Calculated substitution energy, distance to the site's neighbours and change in volume per atom for selenium-doped crystals

The following table covers 7 selenium-doped crystals and gives their substitution energy, distance to the site's neighbours and change in volume per atom as calculated with LDA in Quantum ESPRESSO 7.5.

```
crystal    crystal structure                      defect  substitution energy (eV)  mean distance to neighbours (Å)  change in volume (%)
BaCaCl2F2               P4mm  Se-doped, cell of 24 atoms                     6.413                           3.1163                 9.265
YB4                   P4/mbm  Se-doped, cell of 40 atoms                     7.173                           2.0527                 4.453
Al2AsP                 P-4m2  Se-doped, cell of 32 atoms                     0.186                           2.5152                -0.336
Nb4CN3                  Cmm2  Se-doped, cell of 32 atoms                     1.813                           2.3851                 3.635
ZrHfCN                  P3m1  Se-doped, cell of 36 atoms                     3.965                           2.4801                 3.458
ZnS                   P6_3mc  Se-doped, cell of 32 atoms                     0.555                           2.3782                 1.016
WMoB4                    R3m  Se-doped, cell of 24 atoms                     3.796                           2.1212                 4.652
```

The change in volume per atom ranges from -0.336 % for Se-doped Al2AsP up to 9.265 % for Se-doped BaCaCl2F2. The change in volume per atom and the substitution energy mostly increase together across the table. One exception is Se-doped BaCaCl2F2 compared with Se-doped YB4. Its change in volume per atom is larger (9.265 % against 4.453 %), while its substitution energy is lower (6.413 eV against 7.173 eV). All defects are neutral, and their energies refer to atoms exchanged with the pure elements.